## The minimum direct gap and mean nearest-neighbour distance of crystals of space group Pnnm

In the table below are the minimum direct gap and mean nearest-neighbour distance of 19 crystals of space group Pnnm. These values were not taken from elsewhere but calculated by us with PBEsol in VASP. The mean atomic mass in the table is not a result of the calculations but follows directly from the formula.

```
crystal    minimum direct gap (eV)  mean nearest-neighbour distance (Å)  mean atomic mass (u)
MgB2C2                        1.70                               1.7231                  14.0
AlHO2                         6.10                               1.3868                  15.0
Mg2C3                         2.60                               1.6731                  16.9
Al2SiO5                       4.87                               1.7091                  20.3
CoHO2                         0.82                               1.3710                  23.0
AlGaCu2O4                     1.50                               1.8737                  36.0
LiAgS2                        0.81                               2.4331                  44.7
ZnCl2                         3.20                               2.3891                  45.4
SiGe                          0.41                               2.3655                  50.4
GaS                           2.17                               2.3262                  50.9
Ca3In2P4                      0.70                               2.6669                  52.6
SrCl2                         5.27                               2.8723                  52.8
LiAuS2                        1.40                               2.4400                  67.0
Ca3In2As4                     0.17                               2.7547                  72.2
PtO2                          0.88                               2.0041                  75.7
LaAuO2                        2.14                               2.1120                  92.0
LaAuS2                        1.44                               2.4514                 100.0
RuTe2                         1.05                               2.6113                 118.8
LaAuSe2                       1.41                               2.5785                 123.5
```

There is a general tendency for the mean atomic mass to be higher where the mean nearest-neighbour distance is larger, even if not every crystal follows it. This tendency does not hold everywhere. LiAgS2 has a larger mean nearest-neighbour distance than PtO2 (2.4331 Å against 2.0041 Å), yet its mean atomic mass of 44.7 u is lower than the 75.7 u of PtO2. The values LaAuO2 2.1120 Å, LaAuS2 2.4514 Å, LaAuSe2 2.5785 Å show the mean nearest-neighbour distance rising with every step down the group of the one element that changes. Of all the entries, SrCl2 shows the largest mean nearest-neighbour distance, namely 2.8723 Å, and CoHO2 the smallest, namely 1.3710 Å.